Here we look at 15 antimony vacancies. For each one, the maximum shift of a host atom and outward shift of the neighbours were computed with r2SCAN, using the unnamed plane-wave code, and the results are collected in the table.

| crystal | crystal structure | defect | max. shift of a host atom (Å) | mean outward shift of neighbours (Å) |
|---|---|---|---|---|
| SrPtSb | P-6m2 | Sb vacancy, +0.75% biaxial strain in the (0001) plane, cell of 23 atoms | 0.176 | 0.176 |
| BSb | zinc blende | Sb vacancy, cell of 31 atoms | 0.164 | 0.164 |
| Y4Bi3Sb | Pm-3m | Sb vacancy, cell of 31 atoms | 0.068 | 0.068 |
| Zr2Sb | I4/mmm | Sb vacancy, cell of 29 atoms | 0.092 | -0.008 |
| Na2SrCdSb2 | Pmc2_1 | Sb vacancy (next to 2 Cd, 6 Na and 1 Sr), cell of 23 atoms | 0.377 | -0.013 |
| ThSbTe | P4/nmm | Sb vacancy, cell of 23 atoms | 0.223 | -0.091 |
| Ta2AgSb3 | P-4m2 | Sb vacancy (8-fold site), cell of 23 atoms | 0.423 | -0.164 |
| Al2In2Sb3As | Pm | Sb vacancy (site 3 of 6), cell of 31 atoms | 1.097 | -0.206 |
| AlGa3Sb2P2 | Cm | Sb vacancy (next to 2 Al and 2 Ga), cell of 31 atoms | 0.674 | -0.207 |
| GaInSbP | R3m | Sb vacancy (next to 1 Ga and 3 In), cell of 31 atoms | 0.470 | -0.241 |
| Ga3InSb2As2 | Pmm2 | Sb vacancy (next to 2 Ga and 2 In), cell of 31 atoms | 0.639 | -0.269 |
| Ga4Sb2AsP | Cm | Sb vacancy (site 2 of 2), cell of 31 atoms | 0.941 | -0.332 |
| AlGaSbP | Cm | Sb vacancy, −1.5% biaxial strain in the (10-10) plane, cell of 35 atoms | 0.661 | -0.336 |
| Al4Ga2Sb5As | P3m1 | Sb vacancy (site 2 of 5), cell of 35 atoms | 0.815 | -0.375 |
| Al2Ga2In3Sb7 | R3m | Sb vacancy (site 5 of 7), cell of 41 atoms | 0.591 | -0.385 |

There is a tendency here, though not a strict law. A larger outward shift of the neighbours generally goes with a smaller maximum shift of a host atom. The trend breaks for the Sb vacancy in Al2In2Sb3As and the Sb vacancy in Al2Ga2In3Sb7: the Sb vacancy in Al2In2Sb3As has a larger outward shift of the neighbours (-0.206 Å, against -0.385 Å for the Sb vacancy in Al2Ga2In3Sb7), but the maximum shift of a host atom of the Sb vacancy in Al2In2Sb3As is larger, at 1.097 Å against 0.591 Å. For outward shift of the neighbours, the table runs from -0.385 Å for the Sb vacancy in Al2Ga2In3Sb7 up to 0.176 Å for the Sb vacancy in SrPtSb. If we take only the crystals that contain gallium, there are 7 of them, and their mean outward shift of the neighbours is -0.306 Å. The remaining ones come to -0.009 Å.